Below are 16 point defects in crystals that contain tungsten. For each, substitution energy, density of states near the Fermi level and distance to the site's neighbours were computed with r2SCAN in the unnamed plane-wave code.

```
crystal    crystal structure                                                               defect  substitution energy (eV)  DOS within 0.4 eV of the Fermi level (states/eV per atom)  mean distance to neighbours (Å)
WMoN2               P6_3/mmc                                           Cl-doped, cell of 32 atoms                     4.996                                                       0.44                           2.3596
TaWMo                   I4mm                                           Zr-doped, cell of 27 atoms                     0.637                                                       0.44                           2.9930
WSi2                  I4/mmm                                           Cd-doped, cell of 27 atoms                     2.917                                                       0.23                           2.6934
WMoSi4C6                P3m1                                           Al-doped, cell of 48 atoms                     0.338                                                       0.28                           1.9975
W2B                   I4/mcm                                           Ta-doped, cell of 24 atoms                    -0.613                                                       0.49                           2.7790
NbW2S6                     –                                    Cl-doped, sheet, cell of 45 atoms                    -0.349                                                       0.27                           2.5230
WSiC2                    R3m                                           Ga-doped, cell of 28 atoms                     0.769                                                       0.34                           2.0630
Pt2W                    Immm                                           Nb-doped, cell of 27 atoms                    -1.353                                                       0.49                           2.7914
RuWO4                P-42_1m                                            N-doped, cell of 24 atoms                     2.106                                                       0.22                           1.9029
Al2WMo5                P-4m2                                           Mn-doped, cell of 32 atoms                     0.805                                                       0.46                           2.8468
TaWO4                P-42_1m                                            N-doped, cell of 24 atoms                     2.974                                                       0.34                           2.0054
Ta5W4Mo               P4/mmm                                           Mn-doped, cell of 40 atoms                     1.245                                                       0.67                           2.7308
W                        bcc                                           Na-doped, cell of 32 atoms                     3.870                                                       0.40                           2.7843
Nb2WSi3C6               P3m1                                           Sn-doped, cell of 48 atoms                     6.438                                                       0.29                           2.3491
Nb3W                    Pmmm  Ta-doped, −0.8% biaxial strain in the (100) plane, cell of 32 atoms                     0.031                                                       0.97                           2.8241
AlGaW2B2                Amm2                                           Ge-doped, cell of 30 atoms                     1.362                                                       0.20                           2.3529
```

- Where the distance to the site's neighbours is larger, the density of states near the Fermi level is mostly higher too.
- One exception is Zr-doped TaWMo. Its distance to the site's neighbours is larger than that of Mn-doped Ta5W4Mo, 2.9930 Å against 2.7308 Å. Yet its density of states near the Fermi level is lower, 0.44 states/eV per atom against 0.67 states/eV per atom.
- Here too the tendency fails. The distance to the site's neighbours of Cd-doped WSi2 (2.6934 Å) is larger than that of Ga-doped WSiC2 (2.0630 Å), but the density of states near the Fermi level of Cd-doped WSi2 (0.23 states/eV per atom) is lower than that of Ga-doped WSiC2 (0.34 states/eV per atom).

The defects are neutral. Their energies are for atoms exchanged with the pure elements.